**Computed band gaps across crystals with the rock-salt structure**

This table collects calculated band gaps for 9 crystals with the rock-salt structure, obtained with rSCAN in Quantum ESPRESSO. The crystal structures were relaxed beforehand with a different method, PBEsol. The column for mean atomic mass is derived from the formula alone.

```
crystal	mean atomic mass (u)	band gap (eV)
CdO	64.2	0.000
KF	29.0	6.886
CsBr	106.4	4.846
CsCl	84.2	5.441
CsH	67.0	2.521
FeO	35.9	0.000
CsI	129.9	4.473
CoSi	43.5	0.000
CsF	76.0	6.130
```

Down one group, with everything else unchanged, the band gap falls throughout: CsF 6.130 eV, CsCl 5.441 eV, CsBr 4.846 eV, CsI 4.473 eV. The band gap does not follow the mean atomic mass in any clear way here.